### Defect formation energy, gap between filled and empty levels, outward shift of the neighbours and maximum shift of a host atom in a set of point defects in crystals that contain tellurium

Here are defect formation energy, gap between filled and empty levels, outward shift of the neighbours and maximum shift of a host atom for 6 point defects in crystals that contain tellurium. Every value was calculated with r2SCAN, using the unnamed plane-wave code.

\begin{tabular}{lrrrrrr}
\hline
crystal & crystal structure & defect & defect formation energy (eV) & gap between filled and empty levels (eV) & mean outward shift of neighbours (Å) & max. shift of a host atom (Å) \\
\hline
SnPb4TeSe4 & Cm & Pb-on-Se antisite (site 2 of 4), cell of 30 atoms & 3.084 & 0.000 & 0.051 & 0.09 \\
Ge3SnTe3Se & Pm & Se-on-Te antisite (site 1 of 3), cell of 32 atoms & -0.174 & 0.466 & -0.107 & 0.15 \\
Pb2TeSe & C2/m & Se vacancy (site 1 of 2), cell of 35 atoms & 2.636 & 0.187 & -0.018 & 0.31 \\
Sn4TeS7 & – & S vacancy (site 3 of 3), sheet, cell of 35 atoms & 2.636 & 0.000 & 0.324 & 0.32 \\
ZnBeTeSe & Pmm2 & Te vacancy, cell of 31 atoms & 2.901 & 2.053 & -0.119 & 0.77 \\
Pb2TeO5 & C2/m & Te-on-Pb antisite (site 2 of 2), cell of 32 atoms & 0.348 & 1.939 & -0.136 & 1.15 \\
\hline
\end{tabular}

There is a tendency for outward shift of the neighbours and gap between filled and empty levels to move in opposite directions: where the outward shift of the neighbours is larger, the gap between filled and empty levels is usually smaller. Compare the Te vacancy in ZnBeTeSe with the Te-on-Pb antisite in Pb2TeO5: the Te vacancy in ZnBeTeSe has the larger outward shift of the neighbours, −0.119 Å against −0.136 Å, while its gap between filled and empty levels of 2.053 eV is larger than the 1.939 eV of the Te-on-Pb antisite in Pb2TeO5. The largest outward shift of the neighbours in the table belongs to the S vacancy in Sn4TeS7 at 0.324 Å, and the smallest to the Te-on-Pb antisite in Pb2TeO5 at −0.136 Å. The defects are neutral, and their energies are for atoms exchanged with the pure elements.